Crystals of space group P3m1 that contain nitrogen compared by volume per atom, density and minimum direct gap

Below, volume per atom, density and minimum direct gap for 8 crystals of space group P3m1 that contain nitrogen. All of it was calculated in VASP at the TPSS level.

| crystal | volume per atom (Å³) | density (g/cm³) | minimum direct gap (eV) |
|---|---|---|---|
| Ga2InN3 | 13.0 | 6.3 | 0.263 |
| GaBPN | 11.9 | 4.4 | 0.489 |
| Ga3InN4 | 12.6 | 6.2 | 0.516 |
| Ga5InN6 | 12.3 | 6.2 | 0.637 |
| ZnSiN2 | 10.6 | 4.8 | 0.706 |
| Al2InN3 | 12.2 | 4.8 | 0.993 |
| YScGaN3 | 11.9 | 5.7 | 1.842 |
| AlGa2N3 | 11.3 | 5.1 | 2.166 |

As the density goes up, the volume per atom mostly goes up with it. Take ZnSiN2 and GaBPN: the density is higher for ZnSiN2 (4.8 g/cm³ against 4.4 g/cm³), but the volume per atom is smaller (10.6 Å³ against 11.9 Å³). The relation we use is simple. Density in g/cm³ equals 1.6605 times the mean atomic mass in u, divided by the volume per atom in Å³.